The elastic constant C11 and Poisson's ratio in this table belong to 10 crystals of space group Fm-3m that contain chlorine and result from calculations with PET-OMat-S in UPET.

| crystal | C11 (GPa) | Poisson's ratio |
|---|---|---|
| Na6MnCl8 | 40.07 | 0.2592 |
| Li6MnCl8 | 42.53 | 0.2331 |
| Rb2TaCl6 | 16.70 | 0.3001 |
| Rb2PtCl6 | 21.52 | 0.2656 |
| K2ReCl6 | 17.14 | 0.2952 |
| Li6VBr2Cl6 | 39.83 | 0.2465 |
| K6MnCl8 | 32.58 | 0.2682 |
| Cs2PtCl6 | 19.34 | 0.2556 |
| K2PtCl6 | 21.74 | 0.2574 |
| Rb2WCl6 | 15.86 | 0.3125 |

You can see a tendency for the Poisson's ratio to be lower where the elastic constant C11 is higher. K6MnCl8 and Cs2PtCl6 go against the tendency. The elastic constant C11 of K6MnCl8 is higher (32.58 GPa, compared with 19.34 GPa), and still its Poisson's ratio is higher: 0.2682 compared with 0.2556.